The table below lists the band gaps of 18 crystals of three elements, as calculated with B3PW91 in PySCF. The crystal structures had been relaxed with PBE before these calculations were made. Unlike the other columns, the mean atomic mass is obtained from the formula alone and was not calculated.

```
crystal          structure  mean atomic mass (u)  band gap (eV)
BaSnO3    cubic perovskite                    61          1.891
Si6SnPb              P-42m                    62          0.750
SiSnC2                P3m1                    43          2.463
Si6SnC               P-42m                    37          0.983
SnPbTe2               R-3m                   145          0.877
Cd2HgS3               Imm2                    87          1.584
Cs2IBr              P4/mmm                   118          5.218
Pb4TeS3              Pm-3m                   132          1.211
InCuTe2              P-4m2                   108          0.698
HgCdSe2               P3m1                   118          0.000
Pb2SeS                Pmmn                   131          1.426
LiZnP         half-Heusler                    34          2.437
Cd3Te2Se              P3m1                   112          1.256
Tl3SbTe3               R3m                   160          1.346
Zn2TeSe              P-4m2                    84          2.064
Cd2HgTe3              Imm2                   135          0.922
PbSnS2                R-3m                    98          0.732
Tl3SbS3                R3m                   119          2.558
```

The band gap and the mean atomic mass appear to vary independently of each other in this set. The band gap ranges from 0.000 eV for HgCdSe2 to 5.218 eV for Cs2IBr.